### Worked example: work function and surface energy of films that contain calcium

We look at 10 films that contain calcium. The table gives their work function and surface energy. The values were calculated in VASP with PBEsol.

```json
[
  {"crystal": "CaB6(110)", "crystal structure": "Pm-3m", "film": "11.7 Å", "work function (eV)": 5.1, "surface energy (J/m²)": 3.114},
  {"crystal": "CaAl2Si2(11-20)", "crystal structure": "P-3m1", "film": "6.2 Å", "work function (eV)": 4.2, "surface energy (J/m²)": 1.060},
  {"crystal": "CaPd2P2(100)", "crystal structure": "I4/mmm", "film": "8.2 Å", "work function (eV)": 4.1, "surface energy (J/m²)": 1.088},
  {"crystal": "CaNi2Ge2(100)", "crystal structure": "I4/mmm", "film": "4.0 Å", "work function (eV)": 4.0, "surface energy (J/m²)": 1.264},
  {"crystal": "CaSb2(100)", "crystal structure": "Cmcm", "film": "6.8 Å", "work function (eV)": 3.7, "surface energy (J/m²)": 0.792},
  {"crystal": "CaGe2(10-10)", "crystal structure": "P6_3mc", "film": "10.4 Å", "work function (eV)": 3.6, "surface energy (J/m²)": 0.998},
  {"crystal": "CaCd3(111)", "crystal structure": "Cu3Au type", "film": "13.2 Å", "work function (eV)": 3.4, "surface energy (J/m²)": 0.563},
  {"crystal": "CaHgSb(10-10)", "crystal structure": "P-62m", "film": "20.7 Å", "work function (eV)": 3.3, "surface energy (J/m²)": 0.366},
  {"crystal": "Ca2Y2As2C(11-20)", "crystal structure": "P-6m2", "film": "8.3 Å", "work function (eV)": 3.1, "surface energy (J/m²)": 0.843},
  {"crystal": "BaCaSi4(110)", "crystal structure": "C222_1", "film": "13.0 Å", "work function (eV)": 2.8, "surface energy (J/m²)": 0.763}
]
```

Of all the crystals, CaB6(110) has the largest work function. It is 5.1 eV. At the other end stands BaCaSi4(110), with 2.8 eV. There is a trend. A higher surface energy tends to go with a larger work function. Compare CaNi2Ge2(100) and CaAl2Si2(11-20). The surface energy is higher for CaNi2Ge2(100), 1.264 J/m² against 1.060 J/m². Still, the work function of CaNi2Ge2(100) is smaller, 4.0 eV against 4.2 eV. Another exception is Ca2Y2As2C(11-20) compared with CaCd3(111). Its surface energy is higher: 0.843 J/m², while CaCd3(111) has 0.563 J/m². Still, its work function of 3.1 eV is smaller than the 3.4 eV of CaCd3(111).